For 8 point defects in crystals that contain oxygen we list here the change in volume per atom, gap between filled and empty levels and maximum atomic spin moment, which were obtained from calculations with r2SCAN+rVV10, carried out in the unnamed plane-wave code.

| crystal | crystal structure | defect | change in volume (%) | gap between filled and empty levels (eV) | max. spin moment of an atom (μB) |
|---|---|---|---|---|---|
| Ca2SnO4 | Pbam | P-doped, cell of 28 atoms | 5.43 | 0.710 | 0.520 |
| MoO3 | P2_1/c | Lu-doped, cell of 32 atoms | 4.41 | 0.853 | 0.860 |
| InGaZnO4 | R3m | Hg-doped, cell of 28 atoms | 3.50 | 0.050 | 0.241 |
| LiNbO3 | R3c | Pt-doped, cell of 70 atoms | 1.35 | 0.000 | 0.712 |
| ZrSiO4 | I4_1/amd | H-doped, cell of 36 atoms | 0.88 | 0.585 | 0.213 |
| Ca2VO3 | C2/m | Cr-doped, cell of 48 atoms | 0.29 | 1.073 | 3.311 |
| HfO2 | P4_2/nmc | 25% Fe | -1.02 | 0.668 | 3.202 |
| WO3 | P4/nmm | As-doped, cell of 32 atoms | -2.41 | 0.000 | 0.117 |

Of the crystals listed, Cr-doped Ca2VO3 has the largest maximum atomic spin moment, 3.311 μB, and As-doped WO3 the smallest, at 0.117 μB. A tendency can be seen between the two properties, in that a larger gap between filled and empty levels usually comes with a larger maximum atomic spin moment. Compare H-doped ZrSiO4 and Pt-doped LiNbO3. Although the gap between filled and empty levels of H-doped ZrSiO4 is larger (0.585 eV against 0.000 eV), its maximum atomic spin moment (0.213 μB) is smaller than the 0.712 μB of Pt-doped LiNbO3.